### Elemental crystals compared by estimated Vickers hardness and elastic constant C11

Listed below are 9 elemental crystals, each with its estimated Vickers hardness and elastic constant C11, all calculated with Tersoff as implemented in LAMMPS 22 Jul 2025.

| crystal | structure | estimated Vickers hardness (GPa) | C11 (GPa) |
|---|---|---|---|
| C | P6_3/mmc | 86.72 | 1219.9 |
| C | diamond | 86.33 | 1088.2 |
| C | R-3 | 52.15 | 807.0 |
| Ge | P6_3/mmc | 8.77 | 156.7 |
| Si | R-3 | 6.05 | 155.8 |
| Si | I4/mmm | 5.90 | 141.0 |
| Ge | diamond | 8.75 | 138.3 |
| Ge | I4/mmm | 6.36 | 127.5 |
| Ge | P4_32_12 | 3.33 | 87.9 |

Of the crystals listed, C (P6_3/mmc) has the highest estimated Vickers hardness, at 86.72 GPa, and Ge (P4_32_12) the lowest estimated Vickers hardness, at 3.33 GPa. The estimated Vickers hardness and the elastic constant C11 rise together in most cases, though not in every pair of crystals.

One departure concerns Ge (diamond) and Si (R-3). With an estimated Vickers hardness of 8.75 GPa, Ge (diamond) exceeds Si (R-3) (6.05 GPa), while its elastic constant C11, at 138.3 GPa, is lower than that of Si (R-3), at 155.8 GPa. A similar exception is presented by Ge (I4/mmm) and Si (I4/mmm). Of the two, Ge (I4/mmm) has the higher estimated Vickers hardness (6.36 GPa and 5.90 GPa, respectively), while its elastic constant C11 of 127.5 GPa is nonetheless lower than the value of 141.0 GPa obtained for Si (I4/mmm). Separating out the 3 crystals that contain carbon gives a mean estimated Vickers hardness of 75.07 GPa for this group and 6.53 GPa for the others.